# Calculated values of volume per atom, density and density of states near the Fermi level for crystals of two elements

The volume per atom, density and density of states near the Fermi level of 16 crystals of two elements are listed in the table below. All values were calculated with rev-vdW-DF2 in VASP.

| crystal | structure | volume per atom (Å³) | density (g/cm³) | DOS within 0.2 eV of the Fermi level (states/eV per atom) |
|---|---|---|---|---|
| BeAl | WC type | 12.821 | 2.33 | 0.39 |
| GaTe | zinc blende | 35.541 | 4.61 | 0.88 |
| MoO2 | rutile | 11.451 | 6.18 | 0.49 |
| In4Se3 | R-3m | 26.600 | 6.21 | 0.44 |
| MoO2 | P4_2/mnm | 10.966 | 6.46 | 0.34 |
| In2Te3 | R-3m | 30.846 | 6.59 | 0.29 |
| LaCd | CsCl type | 29.645 | 7.04 | 1.35 |
| CuO | rock salt | 9.362 | 7.05 | 0.74 |
| Al3W | I4/mmm | 15.099 | 7.28 | 0.67 |
| Al2Pt | antifluorite | 17.326 | 7.96 | 0.40 |
| FeSe | Pnma | 13.965 | 8.02 | 0.83 |
| PtSn4 | Ccce | 24.189 | 9.20 | 0.34 |
| Hf2Pd | antifluorite | 21.786 | 11.77 | 1.49 |
| PtSi | Pnma | 15.252 | 12.15 | 0.24 |
| HfCo | CsCl type | 15.243 | 12.93 | 1.10 |
| W3N | P6_322 | 13.247 | 17.72 | 0.54 |

The highest density of states near the Fermi level in the table is found for Hf2Pd (1.49 states/eV per atom), and the lowest density of states near the Fermi level for PtSi (0.24 states/eV per atom). Within this set, the density cannot be inferred from the density of states near the Fermi level, as no clear trend connects the two. The 3 crystals that contain platinum have a mean density of states near the Fermi level of 0.33 states/eV per atom, compared with 0.73 states/eV per atom for the remaining crystals.